Below are 9 crystals that contain nickel. For each, the table gives basal-plane phonon-limited resistivity at 300 K, product of resistivity and mean free path and mean nearest-neighbour distance, calculated with r2SCAN in the unnamed code.

```json
[
  {"crystal": "Al3CoNi2 (P-3m1)", "basal-plane phonon-limited resistivity at 300 K (μΩ cm)": 9, "resistivity × mean free path (×10⁻¹⁶ Ω m²)": 7.877, "mean nearest-neighbour distance (Å)": 2.45},
  {"crystal": "Al3Ni2Pt (P4/mmm)", "basal-plane phonon-limited resistivity at 300 K (μΩ cm)": 10, "resistivity × mean free path (×10⁻¹⁶ Ω m²)": 8.480, "mean nearest-neighbour distance (Å)": 2.51},
  {"crystal": "In4NiCu (P4/mmm)", "basal-plane phonon-limited resistivity at 300 K (μΩ cm)": 5, "resistivity × mean free path (×10⁻¹⁶ Ω m²)": 9.997, "mean nearest-neighbour distance (Å)": 2.68},
  {"crystal": "In4NiAu (P4/mmm)", "basal-plane phonon-limited resistivity at 300 K (μΩ cm)": 6, "resistivity × mean free path (×10⁻¹⁶ Ω m²)": 10.848, "mean nearest-neighbour distance (Å)": 2.71},
  {"crystal": "TiAl3Ni2 (P4/mmm)", "basal-plane phonon-limited resistivity at 300 K (μΩ cm)": 14, "resistivity × mean free path (×10⁻¹⁶ Ω m²)": 11.541, "mean nearest-neighbour distance (Å)": 2.53},
  {"crystal": "Al3NiCuRu (P4mm)", "basal-plane phonon-limited resistivity at 300 K (μΩ cm)": 12, "resistivity × mean free path (×10⁻¹⁶ Ω m²)": 11.003, "mean nearest-neighbour distance (Å)": 2.52},
  {"crystal": "In4NiAg (P4/mmm)", "basal-plane phonon-limited resistivity at 300 K (μΩ cm)": 7, "resistivity × mean free path (×10⁻¹⁶ Ω m²)": 11.077, "mean nearest-neighbour distance (Å)": 2.71},
  {"crystal": "In3Ni2 (P-3m1)", "basal-plane phonon-limited resistivity at 300 K (μΩ cm)": 6, "resistivity × mean free path (×10⁻¹⁶ Ω m²)": 14.697, "mean nearest-neighbour distance (Å)": 2.62},
  {"crystal": "CaNi2Ge2 (I4/mmm)", "basal-plane phonon-limited resistivity at 300 K (μΩ cm)": 19, "resistivity × mean free path (×10⁻¹⁶ Ω m²)": 9.745, "mean nearest-neighbour distance (Å)": 2.50}
]
```

- Basal-plane phonon-limited resistivity at 300 K spans from 5 μΩ cm for In4NiCu to 19 μΩ cm for CaNi2Ge2. So CaNi2Ge2 has the highest basal-plane phonon-limited resistivity at 300 K and In4NiCu the lowest basal-plane phonon-limited resistivity at 300 K.
- There is a tendency here. Crystals with a higher basal-plane phonon-limited resistivity at 300 K mostly show a smaller mean nearest-neighbour distance.
- Take TiAl3Ni2 and Al3CoNi2. TiAl3Ni2 has the higher basal-plane phonon-limited resistivity at 300 K, 14 μΩ cm against 9 μΩ cm. But its mean nearest-neighbour distance is larger, 2.53 Å against 2.45 Å.
- A mean basal-plane phonon-limited resistivity at 300 K of 6 μΩ cm holds for the 4 crystals that contain indium. The remaining crystals average 13 μΩ cm.
- Here is a group series: In4NiCu 5 μΩ cm, In4NiAg 7 μΩ cm, In4NiAu 6 μΩ cm. The basal-plane phonon-limited resistivity at 300 K is not monotonic along it.